### Crystals that contain aluminium: calculated minimum optical phonon frequency, volume per atom and formation energy

Here I report calculated minimum optical phonon frequency, volume per atom and formation energy for 14 crystals that contain aluminium. All values come from PET-MAD-S 1.6 calculations carried out in UPET.

```
crystal     structure  min. optical phonon at Γ (cm⁻¹)  volume per atom (Å³)  formation energy (eV/atom)
AlAuPt2F12        P-1                               38                  12.9                     -1.9503
YSc2AlN4           Cm                              130                  11.4                     -1.8513
Sc3AlInN5         R3m                              109                  10.9                     -1.5633
Y2Al3N5          Immm                             -281                  11.1                     -1.3455
ZnAlInS4          R3m                               58                  20.4                     -0.9602
Al3SbAsP         Imm2                               77                  24.1                     -0.4861
Ti2NbAl9         C2/m                              128                  15.7                     -0.4516
Al2InSb2As      I-4m2                               46                  28.8                     -0.3187
AlIn2As2N        Imm2                               51                  21.3                     -0.2886
Al2GaSb2N          Cm                               72                  21.1                     -0.2755
AlW2N        P6_3/mmc                               52                  12.6                     -0.1439
Al2TeC            R3m                              118                  19.2                     -0.0717
AlW7             P2/m                               81                  15.8                      0.0135
AlTl4AgH8        Cmmm                             -382                  17.6                      0.3592
```

In these data, knowing the volume per atom of a crystal says little about its minimum optical phonon frequency. Sc3AlInN5 and Y2Al3N5 have nearly the same volume per atom (10.9 Å³ and 11.1 Å³) but clearly different minimum optical phonon frequencies (109 cm⁻¹ and -281 cm⁻¹). In terms of minimum optical phonon frequency, YSc2AlN4 (130 cm⁻¹) and AlTl4AgH8 (-382 cm⁻¹) mark the two ends of the set. Negative entries in the table denote imaginary phonon frequencies, and where I find one, the structure is not stable in this form.